Here you find 6 crystals of space group I4/mmm with their density and lattice parameter a, each calculated with vdW-DF-cx in Quantum ESPRESSO.

| crystal | density (g/cm³) | a (Å) |
|---|---|---|
| Hf2Nb2PC2N | 9.937 | 4.7025 |
| CaAu2Si2 | 8.713 | 4.3238 |
| YPd2Si2 | 7.096 | 4.1083 |
| YNi2Si2 | 5.960 | 3.9346 |
| YFe2Si2 | 5.869 | 3.9236 |
| CaNi2Si2 | 4.726 | 3.9550 |

As the lattice parameter a rises, the density tends to rise too. The tendency breaks for CaNi2Si2 and YNi2Si2. With 3.9550 Å against 3.9346 Å, the lattice parameter a of CaNi2Si2 is larger, yet its density (4.726 g/cm³) is lower than that of YNi2Si2 (5.960 g/cm³). Hf2Nb2PC2N has the highest density in the table, 9.937 g/cm³, and CaNi2Si2 has the lowest, 4.726 g/cm³.